This memo reports the change in volume per atom, distance to the site's neighbours and density of states near the Fermi level of 18 point defects in crystals that contain platinum. All values were calculated with PBEsol using VASP 6.6.1.

```
crystal      crystal structure                                             defect  change in volume (%)  mean distance to neighbours (Å)  DOS within 0.4 eV of the Fermi level (states/eV per atom)
Pt                         fcc                                           6.25% Ni                  -1.7                            2.728                                                      1.559
PtBi                 NiAs type                                           12.5% Sn                  -1.4                            2.759                                                      0.447
BaPtSb                   P-6m2                         Ga-doped, cell of 24 atoms                  -1.2                            2.467                                                      0.577
AuPt3               Cu3Au type                         Co-doped, cell of 32 atoms                  -1.1                            2.732                                                      1.101
Ni2Pt2Si3Ge                 Pm                                             25% Pd                  -0.3                            2.633                                                      0.263
Pt2SiGe                 Pmn2_1                                           12.5% Ga                  -0.3                            2.674                                                      0.250
Mn3Pt2Mo3                P-6m2                                           16.7% Ga                  -0.2                            2.700                                                      0.876
CuPt                      R-3m                         Pd-doped, cell of 32 atoms                  -0.2                            2.663                                                      0.500
CdPt3               Cu3Au type                         In-doped, cell of 32 atoms                   0.1                            2.812                                                      0.803
Co3Ni4Pt                P4/mmm                                           6.25% Cu                   0.3                            2.546                                                      1.229
Hg2Pt                   P4/mmm                         Ag-doped, cell of 24 atoms                   0.5                            2.831                                                      0.315
AlInPt                   I-4m2  12.5% Ag, +3.6% biaxial strain in the (001) plane                   0.8                            2.787                                                      0.389
Cu4Ag3Pt                  Pmm2                                           6.25% Pd                   0.8                            2.693                                                      0.305
Ti3PtSi4                    Pm                                           12.5% Al                   1.1                            2.655                                                      0.578
Pd3PtSi2Ge2                 Pm                                           12.5% Sn                   1.4                            2.720                                                      0.276
PtSb2                     Pa-3                                           12.5% Pb                   1.6                            2.794                                                      0.365
Al2Pt             antifluorite                         Sn-doped, cell of 24 atoms                   1.8                            2.632                                                      0.382
Fe3Pt               Cu3Au type                                           16.7% Mn                   2.1                            2.613                                                      1.213
```

The change in volume per atom ranges from -1.7 % for Pt with 6.25% Ni to 2.1 % for Fe3Pt with 16.7% Mn. The values of change in volume per atom do not follow those of density of states near the Fermi level in any recognizable pattern here.